## Computed formation energy and volume per atom for a set of crystals of space group Cmmm that contain zinc

We report the formation energy and volume per atom of 15 crystals of space group Cmmm that contain zinc. Every value results from a calculation with PBEsol in VASP 6.6.1.

```
crystal     formation energy (eV/atom)  volume per atom (Å³)
LaZn2Pt3                        -0.773                 17.72
Ca3ZnF8                         -3.489                 14.63
MgZnF4                          -2.933                 11.29
Ta3ZnGa                         -0.136                 16.10
ZnCd5Bi2P2                       0.130                 27.03
SrZn2                           -0.200                 24.10
Mg5ZnO6                         -2.588                  9.40
ZnCd5As2P2                       0.044                 23.14
CaZnCu4                         -0.150                 14.97
Zn2SiO4                         -1.932                  9.63
ZnCu3F8                         -1.682                 11.31
CaZn2Cu3                        -0.185                 15.39
ZnCuF4                          -1.872                 11.40
Zn2GeO4                         -1.555                 10.45
LaZn2Ni                         -0.346                 18.73
```

The table spans volume per atom values between 9.40 Å³, for Mg5ZnO6, and 27.03 Å³, for ZnCd5Bi2P2. A higher formation energy mostly goes with a larger volume per atom in this set. The trend does not hold for Zn2GeO4 and Ca3ZnF8. Although the formation energy of Zn2GeO4 is higher (-1.555 eV/atom against -3.489 eV/atom), its volume per atom is smaller (10.45 Å³ against 14.63 Å³). The trend also fails for Ta3ZnGa relative to SrZn2. For Ta3ZnGa we obtain a formation energy of -0.136 eV/atom and a volume per atom of 16.10 Å³, and for SrZn2 the values are -0.200 eV/atom and 24.10 Å³. Thus Ta3ZnGa has the higher formation energy but the smaller volume per atom. For the 3 entries that contain oxygen, the average volume per atom comes to 9.83 Å³, while the remaining entries average 17.15 Å³.